This table covers 12 films with (11-20) faces. For each one it gives the density of states near the Fermi level and mean nearest-neighbour distance. We calculated these with PBE, using Quantum ESPRESSO.

| crystal | crystal structure | film | DOS within 0.2 eV of the Fermi level (states/eV per atom) | mean nearest-neighbour distance (Å) |
|---|---|---|---|---|
| Ti(11-20) | P6/mmm | 4.6 Å | 2.312 | 2.6675 |
| AlAg(11-20) | R-3m | 5.9 Å | 0.315 | 2.6664 |
| ZrTiGe2(11-20) | R-3m | 3.8 Å | 0.917 | 2.5429 |
| Zr2CS(11-20) | P6_3/mmc | 6.8 Å | 0.561 | 2.3231 |
| Nb4CS2N(11-20) | P-3m1 | 8.3 Å | 0.568 | 2.2366 |
| Zr4CN3(11-20) | R-3m | 4.9 Å | 0.503 | 2.2183 |
| Hf3N2(11-20) | R3m | 8.0 Å | 0.640 | 2.1349 |
| Nb2MoCN2(11-20) | P-6m2 | 8.9 Å | 0.491 | 2.1260 |
| VNiF(11-20) | R3m | 6.6 Å | 0.957 | 2.1202 |
| TaNbCN(11-20) | P3m1 | 4.5 Å | 0.709 | 2.1053 |
| ScV2BrN2(11-20) | P-6m2 | 9.4 Å | 0.685 | 2.0705 |
| NaTiO2(11-20) | R-3m | 7.5 Å | 0.413 | 2.0556 |

Looking at the density of states near the Fermi level and the mean nearest-neighbour distance together, we find no clear relation between them. Of the crystals in the table, 3 contain titanium. On average, their density of states near the Fermi level is 1.214 states/eV per atom. For the remaining ones it is 0.603 states/eV per atom.